Films with (11-20) faces: minimum direct gap and ionisation energy

Below, 11 films with (11-20) faces are compared by their minimum direct gap and ionisation energy. Every entry is a calculated result, obtained with PBEsol in VASP.

| crystal | crystal structure | film | minimum direct gap (eV) | ionisation energy (eV) |
|---|---|---|---|---|
| MgCdSeS(11-20) | R3m | 4.2 Å | 2.626 | 6.24 |
| AlGa2As3(11-20) | P3m1 | 6.0 Å | 0.523 | 5.14 |
| Li2HCl(11-20) | R-3m | 8.3 Å | 3.448 | 5.23 |
| TaAgO3(11-20) | R-3c | 5.5 Å | 2.459 | 5.64 |
| GaInAsP(11-20) | – | 8 Å, As at the surface | 1.441 | 5.23 |
| Ga3AlAs4(11-20) | P3m1 | 10.0 Å | 1.348 | 5.20 |
| SrZn2SbAs(11-20) | P3m1 | 4.3 Å | 1.431 | 4.26 |
| Cd2AsBr(11-20) | P3m1 | 4.2 Å | 1.483 | 5.28 |
| InBP2(11-20) | P3m1 | 7.2 Å | 0.888 | 4.84 |
| Mg2PCl(11-20) | P-6m2 | 11.2 Å | 1.590 | 4.95 |
| CdPb4Te4S(11-20) | R3m | 8.8 Å | 1.127 | 4.80 |

The minimum direct gap ranges from 0.523 eV for AlGa2As3(11-20) to 3.448 eV for Li2HCl(11-20). The table shows a tendency for the minimum direct gap to grow as the ionisation energy grows. AlGa2As3(11-20) and SrZn2SbAs(11-20) run against this tendency. AlGa2As3(11-20) has the higher ionisation energy (5.14 eV against 4.26 eV), yet its minimum direct gap is smaller (0.523 eV against 1.431 eV). Among the 5 entries that contain arsenic, the mean minimum direct gap is 1.245 eV. Among the other entries, it is 2.023 eV. With ionisation energies of 5.23 eV and 5.20 eV, Li2HCl(11-20) and Ga3AlAs4(11-20) are close in ionisation energy. In minimum direct gap they are far apart, at 3.448 eV and 1.348 eV.